**Crystals that contain zinc and their calculated Debye temperature and elastic constant C11**

Gathered in the table are 7 crystals that contain zinc, together with their Debye temperature and elastic constant C11 as calculated with UPET using PET-OMat-S.

```
crystal    structure  elastic Debye temperature (K)  C11 (GPa)
ZnSe        P4_2/mnm                            230      67.80
La2ZnAu       P4/mmm                            170      81.59
MgZn2SeS2      I-4m2                            314     103.32
MgZn2Se2S      P-3m1                            325     108.97
Mn2ZnAg       P4/mmm                            308     132.56
ZnAlPS           R3m                            438     135.24
Zn4Ni5Si      P4/mmm                            386     213.03
```

Taken together, the entries show the Debye temperature growing with the elastic constant C11 in most cases, so that a higher elastic constant C11 mostly goes with a higher Debye temperature. A counterexample is provided by La2ZnAu, whose elastic constant C11 is higher than that of ZnSe (81.59 GPa against 67.80 GPa) while its Debye temperature is lower (170 K against 230 K). Averaged over the 3 crystals that contain selenium, the elastic constant C11 is 93.36 GPa, while the other crystals average 140.61 GPa. The highest elastic constant C11 in the set belongs to Zn4Ni5Si (213.03 GPa), and the lowest to ZnSe (67.80 GPa).